**The Young's modulus, transverse speed of sound, effective electron mass and band gap of crystals of four elements**

The table lists the Young's modulus, transverse speed of sound, effective electron mass and band gap of 13 crystals of four elements, all calculated with PBE in the unnamed plane-wave code.

```
crystal	structure	Young's modulus (GPa)	transverse speed of sound (km/s)	electron mass (mₑ)	band gap (eV)
CuAg3SO	R3m	8	0.662	0.49	0.621
K4GeCS6	P-62m	18	1.839	1.14	1.550
BaZrAg2Te4	Cmm2	23	1.252	0.51	1.289
Na4SiGeO6	Cm	79	3.275	0.46	3.282
ZnBeTeSe	P3m1	82	2.539	0.15	1.308
Ga4In2As3P3	Cm	95	2.822	0.04	0.424
Al6As3P2N	P31m	117	3.791	0.17	0.718
LuYTa2O8	P2	127	2.463	2.17	4.187
Mg4Si3SnN8	P3m1	184	4.459	0.23	0.782
ScAlB2N4	P-42m	202	4.653	0.55	2.156
AlGaIn2O6	P-6m2	208	3.632	0.22	1.640
TaAlPb2O6	Fm-3m	227	3.037	0.28	2.744
B4SbAs2P	Pmm2	271	4.864	0.30	0.682
```

CuAg3SO has the lowest Young's modulus of the set and B4SbAs2P the highest, with 8 GPa and 271 GPa. A higher transverse speed of sound usually goes with a higher Young's modulus, although the trend is not strict.

Compare Na4SiGeO6 with LuYTa2O8: the transverse speed of sound of Na4SiGeO6, 3.275 km/s, exceeds that of LuYTa2O8, 2.463 km/s, yet the Young's modulus of Na4SiGeO6, 79 GPa, is lower than the 127 GPa of LuYTa2O8. Another pair runs against the tendency. Although Al6As3P2N shows the higher transverse speed of sound (3.791 km/s, compared with 3.037 km/s for TaAlPb2O6), its Young's modulus of 117 GPa is lower than that of TaAlPb2O6 (227 GPa). Averaged over the 4 crystals that contain aluminium, the Young's modulus comes to 188 GPa, compared with 99 GPa for the rest. Some of these crystals exist only on paper, and calculations of this kind do not show whether all of them can be made.